## Table of minimum direct gap, estimated Vickers hardness and Poisson's ratio for crystals that contain germanium

The table lists the minimum direct gap, estimated Vickers hardness and Poisson's ratio of 9 crystals that contain germanium, calculated with GFN1-xTB in tblite 0.8.0. Mean atomic mass is determined by the formula and was not calculated.

| crystal | minimum direct gap (eV) | estimated Vickers hardness (GPa) | mean atomic mass (u) | Poisson's ratio |
|---|---|---|---|---|
| Si4Ge5Sn (I-4m2) | 0.275 | 5.0 | 59.42 | 0.3036 |
| SiGe3 (Cm) | 0.529 | 5.6 | 61.49 | 0.2827 |
| SiGe (Pm) | 0.158 | 5.8 | 50.36 | 0.2869 |
| SiGe (Pmma) | 0.271 | 5.8 | 50.36 | 0.2864 |
| SiGe (zinc blende) | 1.857 | 5.9 | 50.36 | 0.2804 |
| Si5Ge3 (P-43m) | 0.245 | 6.2 | 44.79 | 0.2778 |
| Si9Ge5 (Cm) | 0.656 | 6.3 | 43.99 | 0.2771 |
| GeC (P6_3mc) | 3.018 | 16.4 | 42.32 | 0.2224 |
| GeC3 (P-4m2) | 3.236 | 30.4 | 27.17 | 0.2194 |

GeC3 shows the highest estimated Vickers hardness of the set, 30.4 GPa, and Si4Ge5Sn the lowest, 5.0 GPa. Crystals with a higher mean atomic mass tend to have a lower estimated Vickers hardness. An exception is SiGe3. With a higher mean atomic mass than Si4Ge5Sn (61.49 u and 59.42 u), it has the higher estimated Vickers hardness (5.6 GPa and 5.0 GPa).